A table of Poisson's ratio and effective electron mass for crystals of two elements

Using CP2K 2026.2 with optB88-vdW, I calculated the Poisson's ratio and effective electron mass of 12 crystals of two elements, and these are the values.

```
crystal    structure  Poisson's ratio  electron mass (mₑ)
TiC      zinc blende            0.383                0.65
SiSn     zinc blende            0.208                0.02
SiC      zinc blende            0.147                0.30
HfS2       CdI2 type            0.228                0.61
PtS2       CdI2 type            0.213                0.28
HfSe2      CdI2 type            0.233                0.46
SnC      zinc blende            0.189                0.10
SiGe     zinc blende            0.188                0.26
WSe2        P6_3/mmc            0.221                0.54
MgS        rock salt            0.181                0.34
GeS             Pnma            0.225                0.32
WS2         P6_3/mmc            0.230                0.57
```

As a tendency, I see a larger effective electron mass in the crystals whose Poisson's ratio is higher. One exception is SiSn: its Poisson's ratio is higher than that of SiC (0.208 against 0.147), yet its effective electron mass is smaller (0.02 mₑ against 0.30 mₑ). HfS2 and GeS are almost equal in Poisson's ratio, at 0.228 and 0.225. Their effective electron masses, 0.61 mₑ and 0.32 mₑ, are clearly apart.